Results for point defects in crystals that contain nitrogen, defect formation energy and outward shift of the neighbours

The table below lists the defect formation energy and outward shift of the neighbours of 9 point defects in crystals that contain nitrogen, all calculated with PET-MAD-S 1.6 in UPET.

| crystal | crystal structure | defect | defect formation energy (eV) | mean outward shift of neighbours (Å) |
|---|---|---|---|---|
| GaInAsN | R3m | N vacancy, cell of 27 atoms | 1.438 | -0.4 |
| In3AsN2 | P6_3mc | N vacancy (site 2 of 2), cell of 35 atoms | 1.296 | 0.0 |
| Ta4Nb4CN3 | P3m1 | N vacancy (site 2 of 3), cell of 47 atoms | 3.077 | 0.0 |
| Nb5C2N3 | P-6m2 | N vacancy (site 2 of 2), cell of 39 atoms | 3.783 | 0.0 |
| Sc4InN5 | R-3m | N vacancy (site 2 of 3), cell of 29 atoms | 2.481 | 0.0 |
| Hf2TiN3 | P-3m1 | N vacancy (site 1 of 4), cell of 47 atoms | 2.771 | 0.1 |
| Nb2WCN2 | P3m1 | Nb vacancy (next to 6 N), cell of 23 atoms | 2.655 | 0.1 |
| Ti3Zn3N | Fd-3m | Ti vacancy, cell of 27 atoms | 3.447 | 0.1 |
| AlGaIn2N4 | I-4 | In-on-Ga antisite, cell of 32 atoms | 1.369 | 0.2 |

Of all the entries, the N vacancy in Nb5C2N3 shows the highest defect formation energy (3.783 eV) and the N vacancy in In3AsN2 the lowest (1.296 eV). There is no obvious connection between the defect formation energy and the outward shift of the neighbours across these crystals. Averaged over the 4 entries that contain indium, the defect formation energy is 1.646 eV, while the remaining crystals average 3.147 eV. Each defect is neutral, and its energy is computed for atoms exchanged with the pure elements.